**Calculated mean nearest-neighbour distance and bulk modulus of crystals of space group P-3m1**

In the table I have put together the mean nearest-neighbour distance and bulk modulus of 11 crystals of space group P-3m1. I calculated every value myself in UPET at the PET-OMat-S level.

| crystal | mean nearest-neighbour distance (Å) | bulk modulus (GPa) |
|---|---|---|
| BaCaLi2As2 | 2.8490 | 40 |
| Ni2SeS | 2.4294 | 118 |
| LuScAl2O6 | 1.9345 | 188 |
| LiCu4S4 | 2.2723 | 52 |
| BaSrIn4Sb4 | 3.0060 | 34 |
| NiAg | 2.5752 | 125 |
| Ti2NbVCr2N6 | 2.0885 | 257 |
| CrMo5N6 | 2.1467 | 316 |
| TiNb3Al2Cu6 | 2.6296 | 148 |
| FeCo2Si6 | 2.3244 | 143 |
| TiCrAlC | 2.1948 | 142 |

Of all the crystals in the table, CrMo5N6 has the highest bulk modulus (316 GPa) and BaSrIn4Sb4 the lowest (34 GPa). When I compared the mean nearest-neighbour distance with the bulk modulus, a larger mean nearest-neighbour distance was most of the time linked to a lower bulk modulus. An example that breaks the pattern is TiNb3Al2Cu6 compared with LiCu4S4. Its mean nearest-neighbour distance (2.6296 Å) is larger than that of LiCu4S4 (2.2723 Å), and still its bulk modulus (148 GPa) is higher than the 52 GPa of LiCu4S4.